Calculated formation energy and mean nearest-neighbour distance of crystals of space group C222

Listed below are 13 crystals of space group C222 with their formation energy and mean nearest-neighbour distance. All values were calculated with PBE, using VASP 6.6.1.

```
crystal	formation energy (eV/atom)	mean nearest-neighbour distance (Å)
ZrHf2NbO8	-3.2363	2.05
ZrHf2GeO8	-2.9998	2.00
MgZn2O3	-1.8396	1.99
Hf8C5N	-0.9754	2.27
Zr3TaSi8	-0.5407	2.62
TiTa2Si6	-0.5183	2.57
ZrTi2MoSi8	-0.5159	2.55
Ti2Si3Ge	-0.5063	2.57
ZrTa2Si6	-0.5023	2.61
HfTa2Si6	-0.4895	2.60
WMo2Si6	-0.4028	2.57
ScGe2Sb3Te4Se4	-0.2704	2.87
Hg6Te4SeS	-0.1495	2.77
```

The tendency is for the mean nearest-neighbour distance to be larger in crystals whose formation energy is higher. One exception: WMo2Si6 has a higher formation energy than Zr3TaSi8, -0.4028 eV/atom against -0.5407 eV/atom, but a smaller mean nearest-neighbour distance, 2.57 Å against 2.62 Å. There is no steady trend in the mean nearest-neighbour distance across TiTa2Si6 2.57 Å, ZrTa2Si6 2.61 Å, HfTa2Si6 2.60 Å, a series in which one element descends one group.